### Effective hole mass, band gap and effective electron mass of crystals that contain arsenic

Below you'll find 15 crystals that contain arsenic with their effective hole mass, band gap and effective electron mass. These are calculated values. The method was GLLB-SC, run in GPAW. The structures were not relaxed with the method used here. That step was done with r2SCAN. The mean atomic mass is not a result of the calculations. It follows from the formula.

| crystal | structure | hole mass (mₑ) | mean atomic mass (u) | band gap (eV) | electron mass (mₑ) |
|---|---|---|---|---|---|
| BaSrCd4As4 | P-3m1 | 0.120 | 97 | 0.722 | 0.076 |
| ScAlGaInAs4 | Pm | 0.181 | 70 | 1.214 | 0.103 |
| AlIn3AsP3 | P3m1 | 0.222 | 67 | 1.344 | 0.101 |
| MgGeAs2 | I-42d | 0.204 | 62 | 1.613 | 0.110 |
| Ga3As2P | Cc | 0.159 | 65 | 1.613 | 0.073 |
| Tl3AsSe2S | Cm | 0.487 | 125 | 1.659 | 0.403 |
| AlGa3As3P | Cm | 0.190 | 61 | 1.716 | 0.103 |
| GaAl3As4 | Cm | 0.289 | 56 | 1.843 | 0.166 |
| ZnSiAsP | Cc | 0.254 | 50 | 2.014 | 0.369 |
| MgGeAsP | I2_12_12_1 | 0.270 | 51 | 2.253 | 0.425 |
| Al2In2AsP3 | Amm2 | 0.283 | 56 | 2.442 | 0.318 |
| AlAs | zinc blende | 0.286 | 51 | 2.514 | 0.320 |
| CaMg2AsP | P3m1 | 0.403 | 39 | 2.778 | 0.424 |
| Li2AsPS6 | Cm | 1.322 | 31 | 2.801 | 2.667 |
| K3Cu3As2 | R-3m | 0.982 | 57 | 2.931 | 0.494 |

Crystals with a larger effective hole mass mostly have a larger effective electron mass as well. It is a tendency, not a strict rule. Against this, GaAl3As4 has a larger effective hole mass than ZnSiAsP (0.289 mₑ against 0.254 mₑ). Its effective electron mass, 0.166 mₑ, is smaller than that of ZnSiAsP, 0.369 mₑ. Another exception is Tl3AsSe2S compared with MgGeAsP. Tl3AsSe2S has the larger effective hole mass, at 0.487 mₑ against 0.270 mₑ. Its effective electron mass is nonetheless smaller, at 0.403 mₑ against 0.425 mₑ for MgGeAsP. Li2AsPS6 comes out with the largest effective hole mass, 1.322 mₑ. At the other end is BaSrCd4As4, with 0.120 mₑ.